Point defects in crystals that contain selenium: substitution energy, maximum gap near the Fermi level and distance to the site's neighbours

Calculations with LDA in VASP 6.6.1 gave the substitution energy, maximum gap near the Fermi level and distance to the site's neighbours of 6 point defects in crystals that contain selenium. The table shows the results.

| crystal | crystal structure | defect | substitution energy (eV) | max. gap near the Fermi level (eV) | mean distance to neighbours (Å) |
|---|---|---|---|---|---|
| WSe2 | – | V-doped, sheet, cell of 36 atoms | -0.2 | 1.6 | 2.46 |
| HfSeS | – | I-doped, sheet, cell of 27 atoms | -0.1 | 0.6 | 2.95 |
| MgZnCd4Se6 | Pm | Cl-doped, cell of 24 atoms | 0.3 | 0.7 | 2.70 |
| ZnCdSeS | R3m | Te-doped, cell of 28 atoms | 0.5 | 1.0 | 2.62 |
| Mg3SeS2 | P3m1 | Te-doped, cell of 24 atoms | 1.6 | 2.4 | 2.69 |
| MgSnSeS | R3m | Ag-doped, cell of 28 atoms | 2.4 | 0.4 | 2.75 |

The maximum gap near the Fermi level ranges from 0.4 eV for Ag-doped MgSnSeS to 2.4 eV for Te-doped Mg3SeS2. In most cases, a larger distance to the site's neighbours comes with a smaller maximum gap near the Fermi level. I-doped HfSeS and Ag-doped MgSnSeS break the pattern. The distance to the site's neighbours is 2.95 Å for I-doped HfSeS and 2.75 Å for Ag-doped MgSnSeS. The maximum gap near the Fermi level is 0.6 eV for I-doped HfSeS and 0.4 eV for Ag-doped MgSnSeS, so that of I-doped HfSeS is larger. Compare Cl-doped MgZnCd4Se6 and Te-doped Mg3SeS2. Their distance to the site's neighbours is almost equal, at 2.70 Å and 2.69 Å. Their maximum gap near the Fermi level differs, at 0.7 eV and 2.4 eV.

The defects are neutral. Their energies are for atoms exchanged with the pure elements.